In the table that follows, 17 crystals that contain silicon are listed together with their minimum direct gaps, as calculated with rVV10 in VASP. The mean atomic mass given in the table is not a result of the calculations but follows directly from the formula.

| crystal | structure | minimum direct gap (eV) | mean atomic mass (u) |
|---|---|---|---|
| SiBiTe3 | R-3 | 0.43 | 123.97 |
| YSiTe3 | P-31m | 0.94 | 99.96 |
| SiTe2 | P2_1/c | 0.83 | 94.43 |
| ScSiTe3 | P-31m | 0.87 | 91.17 |
| SiPb2N2Cl2 | C2/m | 2.19 | 77.34 |
| ScSiSe3 | P-31m | 1.14 | 61.99 |
| In2SiS3 | P-1 | 1.73 | 58.98 |
| SiSeS | P3m1 | 1.31 | 46.37 |
| SiGeSn2O8 | I-4m2 | 1.12 | 38.84 |
| Zr2SiGeO8 | I-4m2 | 4.42 | 34.26 |
| SiS2 | CdI2 type | 1.88 | 30.74 |
| Si3SnO8 | Cmmm | 2.80 | 27.58 |
| Ti2SiGeO8 | I-4m2 | 2.58 | 27.04 |
| Si3GeO8 | Cmmm | 3.23 | 23.74 |
| TiSi2O6 | C2 | 4.26 | 22.23 |
| Al2Si4O11 | P-1 | 3.88 | 20.13 |
| SiC | zinc blende | 4.72 | 20.05 |

As a rule, though not without exceptions, the crystals with the larger minimum direct gaps are those with the lower mean atomic masses. Comparison of SiPb2N2Cl2 with SiGeSn2O8 shows a departure from this pattern. The minimum direct gap of SiPb2N2Cl2 is larger (2.19 eV compared with 1.12 eV), whereas its mean atomic mass is higher (77.34 u compared with 38.84 u). The mean minimum direct gap is 0.77 eV among the 4 crystals that contain tellurium and 2.71 eV among the remaining ones. Of all entries, the minimum direct gap of SiC is the largest, with 4.72 eV. The minimum direct gap of SiBiTe3 is the smallest, with 0.43 eV.